Density of states near the Fermi level and change in volume per atom of silicon-doped crystals: calculated values

The table lists the density of states near the Fermi level and change in volume per atom of 16 silicon-doped crystals, as calculated with PBEsol in VASP.

| crystal | crystal structure | defect | DOS within 0.4 eV of the Fermi level (states/eV per atom) | change in volume (%) |
|---|---|---|---|---|
| Al2GaCo2 | P3m1 | Si-doped, cell of 30 atoms | 0.70 | -0.8 |
| Al3Co | Cu3Au type | Si-doped, cell of 32 atoms | 0.42 | -0.5 |
| Hf2Ti2CN3 | P4/mmm | Si-doped, cell of 32 atoms | 0.37 | 3.3 |
| Mo2C | Pbcn | Si-doped, cell of 24 atoms | 0.60 | 4.1 |
| Al4CuPt3 | R3 | Si-doped, cell of 32 atoms | 0.25 | -0.2 |
| Al2In2Sb3P | R3m | Si-doped, cell of 32 atoms | 0.14 | -0.1 |
| TiAl | P4/mmm | Si-doped, cell of 32 atoms | 0.84 | -0.8 |
| Cr3Ga | Pm-3n | Si-doped, cell of 32 atoms | 0.66 | -0.6 |
| Nb3Al | Pm-3n | Si-doped, cell of 32 atoms | 1.20 | -0.5 |
| GaIn2Te3 | P-3m1 | Si-doped, cell of 24 atoms | 0.43 | -0.3 |
| Li2CoNiO4 | Imma | Si-doped, cell of 32 atoms | 0.25 | 0.0 |
| Zr2Ir | I4/mcm | Si-doped, cell of 24 atoms | 1.16 | -1.1 |
| Ga2SbP | P3m1 | Si-doped, cell of 36 atoms | 0.17 | 0.1 |
| HfNb2CN2 | P-3m1 | Si-doped, cell of 24 atoms | 0.35 | 4.8 |
| Sc2Al | P6_3/mmc | Si-doped, cell of 36 atoms | 1.13 | -0.9 |
| ScPd3 | Cu3Au type | Si-doped, cell of 32 atoms | 0.29 | -0.5 |

A tendency is seen for the density of states near the Fermi level to fall as the change in volume per atom rises: a larger change in volume per atom mostly goes with a lower density of states near the Fermi level. Against the trend, a larger change in volume per atom is found for Si-doped Mo2C than for Si-doped Al4CuPt3 (4.1 % and -0.2 %), whereas the density of states near the Fermi level of Si-doped Mo2C is higher: 0.60 states/eV per atom, compared with 0.25 states/eV per atom. Of all entries, Si-doped HfNb2CN2 has the largest change in volume per atom, at 4.8 %, while Si-doped Zr2Ir has the smallest, at -1.1 %. A mean change in volume per atom of 4.1 % is found for the 3 crystals that contain carbon, compared with -0.5 % for the rest.